### Computed values of layer spacing and mean nearest-neighbour distance for sheets that contain oxygen

I used UPET with PET-OMat-S+D3(BJ) to calculate the layer spacing and mean nearest-neighbour distance of 7 sheets that contain oxygen. The table collects the results.

```
crystal                     form  layer spacing (Å)  mean nearest-neighbour distance (Å)
Cu2SO4                  3 layers               3.64                                1.605
TaVO5                   2 layers               6.95                                1.805
Ta2Mo2O11               2 layers               8.47                                1.810
AlOF                    3 layers               5.84                                1.853
AlInO3     turned 180°, O over O               8.00                                1.982
ZnSn3O4                 3 layers               4.63                                2.100
Tl2O                    4 layers               6.35                                2.554
```

Knowing the layer spacing of a crystal in this table tells little about its mean nearest-neighbour distance. Of the crystals listed, Tl2O has the largest mean nearest-neighbour distance (2.554 Å) and Cu2SO4 the smallest mean nearest-neighbour distance (1.605 Å).